Here are the Debye temperature and density I calculated for 21 crystals that contain indium, using PET-MAD-S 1.6 as implemented in UPET. I included the mean atomic mass, though it comes from the formula alone and not from the calculations.

| crystal | structure | mean atomic mass (u) | elastic Debye temperature (K) | density (g/cm³) |
|---|---|---|---|---|
| Li3In | Fm-3m | 33.9 | 227.92 | 3.070 |
| Y2ScInN4 | R-3m | 49.2 | 575.81 | 6.160 |
| Al5GaIn2As5N3 | Pm | 53.2 | 396.44 | 4.789 |
| ScIn3N4 | Pm-3m | 55.7 | 553.90 | 7.534 |
| Ga3In2P5 | Cm | 59.4 | 361.29 | 4.422 |
| ScInAg2S4 | P222_1 | 63.0 | 169.39 | 4.289 |
| Ga2InSbAsP | Pmn2_1 | 80.3 | 281.29 | 5.241 |
| AlIn5SbAs3P2 | P1 | 84.1 | 258.08 | 5.084 |
| NaIn2 | P6_3/mmc | 84.2 | 213.27 | 5.343 |
| BaIn2P2 | P6_3/mmc | 85.8 | 271.03 | 5.070 |
| In3SbP2 | C222 | 88.0 | 247.13 | 5.125 |
| In5As4N | R3m | 88.8 | 235.99 | 5.758 |
| InCu3Ag2Sn2 | Pm | 94.8 | 188.26 | 8.801 |
| GaIn2Sb2P | Cm | 95.6 | 241.49 | 5.380 |
| AlGaInSb3 | P3m1 | 96.1 | 229.57 | 5.133 |
| In6Sb3As2P | Cm | 102.9 | 215.56 | 5.504 |
| In8CuAg3 | C222 | 108.8 | 156.77 | 8.307 |
| AlGaIn2Bi2As2 | Pmm2 | 111.8 | 210.83 | 6.169 |
| Al2InBi3 | P3m1 | 132.6 | 191.26 | 6.431 |
| GaInBi2 | R-3m | 150.6 | 148.40 | 8.813 |
| InAu5 | R32 | 183.3 | 135.92 | 16.523 |

Y2ScInN4 comes out with the highest Debye temperature in the table (575.81 K), and InAu5 with the lowest Debye temperature (135.92 K). The mean atomic mass tends to move opposite to the Debye temperature, in the sense that crystals whose Debye temperature is higher mostly have a lower mean atomic mass. An example that does not follow the pattern is GaIn2Sb2P, whose Debye temperature of 241.49 K exceeds the 169.39 K of ScInAg2S4, while the mean atomic mass of GaIn2Sb2P (95.6 u) is higher than that of ScInAg2S4 (63.0 u). The 4 crystals that contain nitrogen have a mean Debye temperature of 440.53 K, while the others average 220.44 K. Although the Debye temperature of Li3In (227.92 K) is close to that of AlGaInSb3 (229.57 K), the two crystals are quite far apart in mean atomic mass, with 33.9 u against 96.1 u.